Crystals that contain silver: computed mean nearest-neighbour distance and effective hole mass

We calculated mean nearest-neighbour distance and effective hole mass for 11 crystals that contain silver with HSE06 in VASP 6.6.1, and the results are collected in the table below. The average atomic mass needs no calculation of this kind, since the formula fixes it. One caveat: not all of these crystals are known to be makeable, and calculations of this kind do not settle that. Some are paper-only.

```
crystal,structure,mean nearest-neighbour distance (Å),mean atomic mass (u),hole mass (mₑ)
GaAgHg2Te4,I-42m,2.7144,136,0.15
GaAgHg2Se4,I-42m,2.5197,112,0.18
GaAgTe2,I-42d,2.6808,108,0.21
GaAgHg2SeS3,Cm,2.4093,94,0.33
GaAgHg2S4,I-42m,2.3961,88,0.41
Zn2GaAgSe4,I-42m,2.4602,78,0.35
Zn4AlGaAg2Se8,Amm2,2.4523,75,0.38
Zn2AlAgSe4,I-42m,2.4459,73,0.41
LiCdAgSiSe4,I-4,2.4102,71,0.90
CaAg2S2,P-3m1,2.6807,64,0.47
AlGa3Ag4S8,C2,2.3492,58,0.64
```

The effective hole mass is largest for LiCdAgSiSe4, at 0.90 mₑ, and smallest for GaAgHg2Te4, at 0.15 mₑ. Sorting by effective hole mass mostly sorts by mean atomic mass in reverse: crystals with a larger effective hole mass generally show a lower mean atomic mass. GaAgHg2S4 goes against this: its effective hole mass is larger than that of Zn4AlGaAg2Se8 (0.41 mₑ against 0.38 mₑ), yet its mean atomic mass is higher (88 u against 75 u). The 8 crystals that contain gallium have a mean effective hole mass of 0.33 mₑ, against 0.59 mₑ for the rest.